## Films with (010) faces and their calculated density of states near the Fermi level, surface energy and work function

Calculated values of the density of states near the Fermi level, surface energy and work function for 12 films with (010) faces are summarized below. The calculations used r2SCAN as implemented in VASP.

| crystal | crystal structure | film | DOS within 0.2 eV of the Fermi level (states/eV per atom) | surface energy (J/m²) | work function (eV) |
|---|---|---|---|---|---|
| ZrWSi2(010) | Pmc2_1 | 10.0 Å | 0.48 | 1.9 | 3.462 |
| TiSi(010) | Cmmm | 8.2 Å | 0.75 | 1.2 | 3.523 |
| TiMo3N2(010) | Imm2 | 4.2 Å | 0.63 | 1.9 | 3.939 |
| Mo2Si3Ge(010) | Amm2 | 6.8 Å | 0.61 | 2.1 | 4.217 |
| Nb3CN2(010) | Amm2 | 13.7 Å | 0.40 | 3.2 | 4.257 |
| NiPdSiGe(010) | Pmc2_1 | 5.9 Å | 0.49 | 1.7 | 4.271 |
| VWSi4(010) | Cmmm | 11.7 Å | 0.54 | 2.4 | 4.435 |
| NiPdGe2(010) | P2_1/m | 7.0 Å | 0.42 | 1.4 | 4.571 |
| Pd5PtSi3(010) | Amm2 | 16.7 Å | 0.21 | 1.5 | 4.674 |
| NiPtSi2(010) | Pmc2_1 | 17.3 Å | 0.41 | 2.2 | 4.705 |
| NiPdSi2(010) | Pmmn | 9.9 Å | 0.32 | 1.4 | 4.793 |
| CrB4(010) | Pnnm | 10.9 Å | 0.28 | 4.2 | 5.969 |

As a rule, though not without exceptions, the crystals with the higher densities of states near the Fermi level show the smaller work functions. Compared with ZrWSi2(010), Mo2Si3Ge(010) has a higher density of states near the Fermi level (0.61 states/eV per atom versus 0.48 states/eV per atom) but a work function that is larger (4.217 eV versus 3.462 eV), contrary to the general tendency.